# Films with (110) faces, with calculated surface energy and mean nearest-neighbour distance

SevenNet was used to calculate the surface energy and mean nearest-neighbour distance of 10 films with (110) faces with SevenNet-l3i5, and the results were entered in the table.

| crystal | crystal structure | film | surface energy (J/m²) | mean nearest-neighbour distance (Å) |
|---|---|---|---|---|
| Sr(110) | bcc | 13.2 Å | 0.1 | 3.97 |
| ScZn(110) | CsCl type | 9.3 Å | 0.8 | 2.81 |
| ScNiSb(110) | half-Heusler | 14.9 Å | 1.2 | 2.63 |
| VMn2Al(110) | Heusler | 8.1 Å | 2.1 | 2.46 |
| Fe(110) | bcc | 13.8 Å | 1.5 | 2.45 |
| CrSi2(110) | I4/mmm | 8.6 Å | 1.6 | 2.44 |
| NiPtSi2(110) | P4mm | 9.2 Å | 0.8 | 2.34 |
| BeNi(110) | CsCl type | 7.3 Å | 2.2 | 2.24 |
| PbO2(110) | rutile | 14.1 Å | 0.7 | 2.17 |
| CsRbGeF6(110) | F-43m | 9.5 Å | 0.1 | 2.10 |

The surface energy of a crystal here gave no useful indication of its mean nearest-neighbour distance.